## Computed formation energy, Fermi velocity and volume per atom for crystals of three elements

The formation energy, Fermi velocity and volume per atom in this table rest on calculations with PBE in VASP 6.6.1 and cover 10 crystals of three elements.

```
crystal            formation energy (eV/atom)  mean Fermi velocity (×10⁵ m/s)  volume per atom (Å³)
ScCdAg2 (Heusler)                     -0.2465                             5.0                19.478
ZnHgS2 (P4/mmm)                       -0.1448                             6.2                19.380
ZnCuS2 (P-4m2)                        -0.4442                             3.2                18.967
TaAl2Ru (I4/mmm)                      -0.1962                             4.2                15.470
Ta2GeC (Immm)                         -0.1849                             4.9                15.268
AlCoAg (I4mm)                         -0.0817                             4.4                14.002
Ti2FeRu (P4/mmm)                      -0.5765                             3.5                13.783
MnMoP2 (P-3m1)                        -0.5823                             3.8                13.559
Ti2MnCo (P4/mmm)                      -0.4081                             2.7                13.076
Ti2CN (Imm2)                          -0.7971                             2.6                10.320
```

The Fermi velocity ranges from 2.6 ×10⁵ m/s for Ti2CN to 6.2 ×10⁵ m/s for ZnHgS2. The formation energy and the Fermi velocity mostly rise together: a higher formation energy usually comes with a higher Fermi velocity.

One exception involves Ti2MnCo and MnMoP2. The formation energy of Ti2MnCo (-0.4081 eV/atom) exceeds that of MnMoP2 (-0.5823 eV/atom), while its Fermi velocity (2.7 ×10⁵ m/s) is lower than that of MnMoP2 (3.8 ×10⁵ m/s). The mean Fermi velocity is 2.9 ×10⁵ m/s for the 3 crystals that contain titanium and 4.5 ×10⁵ m/s for all other entries.